Calculated change in volume per atom and maximum gap near the Fermi level of lanthanum-doped crystals

So far I have finished 7 lanthanum-doped crystals. The table shows their change in volume per atom and maximum gap near the Fermi level, all calculated with r2SCAN in VASP.

| crystal | crystal structure | defect | change in volume (%) | max. gap near the Fermi level (eV) |
|---|---|---|---|---|
| Ba2H3NO6 | P-62m | La-doped, cell of 24 atoms | -6.74 | 3.249 |
| Ca5P8 | C2/m | La-doped, cell of 26 atoms | 0.57 | 1.293 |
| Sc2Si2O7 | Fd-3m | La-doped, cell of 44 atoms | 3.28 | 4.421 |
| YSb | zinc blende | La-doped, cell of 32 atoms | 0.87 | 1.679 |
| MgZn2O3 | P3m1 | La-doped, cell of 36 atoms | 4.60 | 1.410 |
| TiO2 | I4_1/amd | La-doped, cell of 30 atoms | 7.24 | 2.260 |
| BaSr7Ti8O24 | Pm-3m | La-doped, cell of 40 atoms | 0.22 | 2.474 |

The values of maximum gap near the Fermi level do not follow the change in volume per atom in any obvious way. I find the largest change in volume per atom for La-doped TiO2, at 7.24 %, and the smallest change in volume per atom for La-doped Ba2H3NO6, at -6.74 %.